The table lists the formation energies of 14 crystals of three elements, calculated with LDA in SIESTA. The mean atomic mass is not a calculated result but follows from the formula.

```
crystal            formation energy (eV/atom)  mean atomic mass (u)
Ba2FeI6 (Fm-3m)                       -1.5789                121.32
Al5InN6 (R32)                         -1.4703                 27.81
VW2N3 (R32)                           -1.1889                 76.77
Al5P2N3 (R-3m)                        -0.9212                 23.89
HfTi3H8 (I4/mmm)                      -0.7814                 27.51
TaMoSe4 (P2/m)                        -0.6273                 98.80
Pt8Si5Ge3 (Pm)                        -0.6136                119.93
Cd3Se2S (Cmc2_1)                      -0.5795                 87.87
SrNi2Ge2 (I4/mmm)                     -0.5476                 70.05
Pd4SeO3 (I-42m)                       -0.4997                 69.08
YAl3Ag2 (P6/mmm)                      -0.3614                 64.27
TiInNi (Amm2)                         -0.1332                 73.79
PtWSi (Cmcm)                          -0.0329                135.67
Ge2SnC3 (P3m1)                         0.7021                 50.00
```

Sorting by mean atomic mass leaves the formation energy without any clear pattern. Ge2SnC3 has the highest formation energy, 0.7021 eV/atom, and Ba2FeI6 the lowest, -1.5789 eV/atom. For the 3 crystals that contain nitrogen, the mean formation energy is -1.1935 eV/atom. For the rest it is -0.4594 eV/atom. The mean atomic mass hardly differs between Ba2FeI6 (121.32 u) and Pt8Si5Ge3 (119.93 u), while the formation energy does (-1.5789 eV/atom against -0.6136 eV/atom).